# Computed surface energy, band gap, electron affinity and ionisation energy for films with (100) faces that contain bromine

Calculations with GPAW at the PBE level yielded the surface energy, band gap, electron affinity and ionisation energy reported below for 15 films with (100) faces that contain bromine.

```
crystal,crystal structure,film,surface energy (J/m²),band gap (eV),electron affinity (eV),ionisation energy (eV)
BaBrCl(100),P4/nmm,12.3 Å,0.17,4.8,2.511,7.27
SrBr2(100),Pnma,5.8 Å,0.09,4.6,2.352,6.91
CsAlBr4(100),Pnma,12.6 Å,0.04,4.3,2.445,6.79
CsLiBr2(100),P4/nmm,10.5 Å,0.14,4.2,1.758,6.00
K5Br2Cl3(100),C2/m,13.3 Å,0.29,3.8,2.529,6.30
Li3AgBrCl3(100),I4mm,12.9 Å,0.12,2.6,3.201,5.77
Mg3Br4F2(100),I4/mmm,3.9 Å,0.25,2.5,4.299,6.76
PbSbBrO2(100),I4mm,7.9 Å,0.27,2.0,3.553,5.52
Ag2IBr(100),P4/nmm,4.3 Å,0.01,2.0,3.704,5.66
Cd3Br4F2(100),I4/mmm,12.2 Å,0.10,1.8,5.220,6.98
SrBiBrO2(100),Cmcm,8.8 Å,0.81,1.3,4.374,5.72
CdBiS2Br(100),C2/m,13.2 Å,0.29,0.8,4.292,5.09
NaAg4Br5(100),C2/m,12.0 Å,0.14,0.8,5.275,6.07
Ag3BrCl2(100),Immm,6.0 Å,0.29,0.7,4.815,5.49
TiBrCl(100),P4/nmm,11.5 Å,0.10,0.5,3.879,4.42
```

The largest band gap in the table is found for BaBrCl(100), at 4.8 eV, and the smallest for TiBrCl(100), at 0.5 eV. The electron affinity tends to decrease as the band gap increases, so that crystals whose band gap is larger mostly show a smaller electron affinity. For Cd3Br4F2(100) and TiBrCl(100) the tendency does not hold. With 1.8 eV, the band gap of Cd3Br4F2(100) is larger than the 0.5 eV of TiBrCl(100), yet its electron affinity, 5.220 eV, is larger than 3.879 eV.